## Shear modulus, bulk modulus and elastic constant C44 for crystals of two elements

For each of 9 crystals of two elements, the shear modulus, bulk modulus and elastic constant C44 were calculated using PBEsol as implemented in the unnamed plane-wave code, and the results are collected in the following table.

| crystal | structure | shear modulus (GPa) | bulk modulus (GPa) | C44 (GPa) |
|---|---|---|---|---|
| LaIn3 | Cu3Au type | 33 | 58.5 | 36 |
| LaAg2 | P6/mmm | 20 | 60.1 | 25 |
| AuBi | NiAs type | 21 | 91.0 | 28 |
| In2Rh | I4/mcm | 42 | 93.6 | 48 |
| Ta2Nb | CdI2 type | 62 | 199.2 | 64 |
| Ni3Pd | P6_3/mmc | 70 | 217.3 | 53 |
| Ta3Pt | Pm-3n | 101 | 242.5 | 73 |
| CoRh | WC type | 126 | 243.5 | 105 |
| CoRu | P4/mmm | 177 | 301.4 | 235 |

CoRu shows the highest bulk modulus of all entries, 301.4 GPa. At the other end of the range lies LaIn3, with 58.5 GPa. The shear modulus and the bulk modulus are positively correlated in this set, in that a higher shear modulus usually goes together with a higher bulk modulus. A comparison of LaIn3 and LaAg2 runs against this tendency. LaIn3 has the higher shear modulus of the two (33 GPa against 20 GPa), while its bulk modulus (58.5 GPa) is lower than that of LaAg2 (60.1 GPa).